A computational survey of mean nearest-neighbour distance and density of states near the Fermi level in crystals that contain strontium

This table lists 9 crystals that contain strontium together with their mean nearest-neighbour distance and density of states near the Fermi level, each computed with PBE as implemented in VASP.

| crystal | mean nearest-neighbour distance (Å) | DOS within 0.2 eV of the Fermi level (states/eV per atom) |
|---|---|---|
| SrAg4Sb2 (R-3m) | 2.913 | 0.14 |
| Sr2NbBiS6 (P4/mmm) | 2.694 | 0.15 |
| SrAg2Si2 (I4/mmm) | 2.663 | 0.30 |
| SrCaV2O6 (P4/mmm) | 2.066 | 0.33 |
| SrCaTiRuO6 (P4mm) | 2.096 | 0.36 |
| SrPd2 (cubic Laves) | 2.967 | 0.46 |
| SrSbBr (Fmmm) | 3.008 | 0.54 |
| SrMn2Si2 (P4mm) | 2.496 | 0.57 |
| SrCdP (P-6m2) | 2.869 | 0.60 |

SrSbBr shows the largest mean nearest-neighbour distance of the set (3.008 Å). At the other end lies SrCaV2O6, with 2.066 Å. Within this set, the mean nearest-neighbour distance shows no evident dependence on the density of states near the Fermi level. These calculations give no indication of whether each crystal can be synthesised, and some of them have so far been proposed only on paper.